Below are LDA results for 9 point defects in crystals that contain gallium. The calculations were run in VASP and give the maximum gap near the Fermi level and maximum atomic spin moment of each crystal. Before these calculations, all structures had been relaxed with PBE.

```
crystal     crystal structure                                      defect  max. gap near the Fermi level (eV)  max. spin moment of an atom (μB)
Sr2VGaO6                Fm-3m          Ga-on-V antisite, cell of 40 atoms                               1.356                              0.00
Ga2HgSe4                  I-4                                      10% Ti                               0.816                              0.65
ScGa3O6                    Cm  Ga vacancy (site 1 of 3), cell of 29 atoms                               2.336                              0.55
GaBO3                    R-3c                                     4.17% N                               2.525                              0.53
GaBiO3                    R3c                                     16.7% N                               2.122                              0.34
AlGaO3                    R-3                  Pb-doped, cell of 40 atoms                               1.682                              0.23
Al5GaN6                    Cm   N vacancy (site 6 of 6), cell of 35 atoms                               2.505                              0.04
ScAlGa2O6                  R3  Ga vacancy (site 2 of 2), cell of 39 atoms                               3.650                              0.38
Ga2In2SeS3                 Pm                  Pb-doped, cell of 32 atoms                               0.853                              0.17
```

The maximum gap near the Fermi level of the Ga vacancy in ScAlGa2O6 is the largest in this set, at 3.650 eV. At the other end, Ga2HgSe4 with 10% Ti has a maximum gap near the Fermi level of 0.816 eV. The data give no sign of a systematic connection between maximum gap near the Fermi level and maximum atomic spin moment. Of the crystals listed, 3 contain aluminium. These have a mean maximum gap near the Fermi level of 2.612 eV, compared with 1.668 eV for the remainder. The maximum gap near the Fermi level of GaBO3 with 4.17% N (2.525 eV) is close to that of the N vacancy in Al5GaN6 (2.505 eV). The maximum atomic spin moment, however, is 0.53 μB for GaBO3 with 4.17% N and 0.04 μB for the N vacancy in Al5GaN6.